### Computed band gap, ionisation energy and electron affinity of selected films that contain oxygen

For 6 films that contain oxygen, the band gap, ionisation energy and electron affinity were calculated with AM05 using SIESTA, and the results are given below. The calculations used crystal structures that had been relaxed beforehand with HSE06.

| crystal | crystal structure | film | band gap (eV) | ionisation energy (eV) | electron affinity (eV) |
|---|---|---|---|---|---|
| Sr3SiO(001) | Pnma | 3.5 Å | 0.3 | 1.32 | 1.0 |
| LaZnPO(101) | P4/nmm | 7.3 Å | 1.2 | 2.85 | 1.6 |
| AlAgO2(10-10) | P6_3/mmc | 12.5 Å | 1.2 | 5.25 | 4.0 |
| YVO4(101) | I4_1/a | 4.6 Å | 3.5 | 6.65 | 3.2 |
| CaMoO4(101) | I4_1/a | 4.7 Å | 4.4 | 6.83 | 2.4 |
| GeO2(10-11) | P3_121 | 6.9 Å | 1.8 | 7.50 | 5.7 |

As a tendency, the electron affinity increases with the ionisation energy, so crystals with a higher ionisation energy mostly show a larger electron affinity. An exception is CaMoO4(101), whose ionisation energy of 6.83 eV is higher than that of AlAgO2(10-10) (5.25 eV), while its electron affinity, 2.4 eV, is smaller than that of AlAgO2(10-10), 4.0 eV. The electron affinity of GeO2(10-11), 5.7 eV, is the largest value in the table, and that of Sr3SiO(001), 1.0 eV, is the smallest.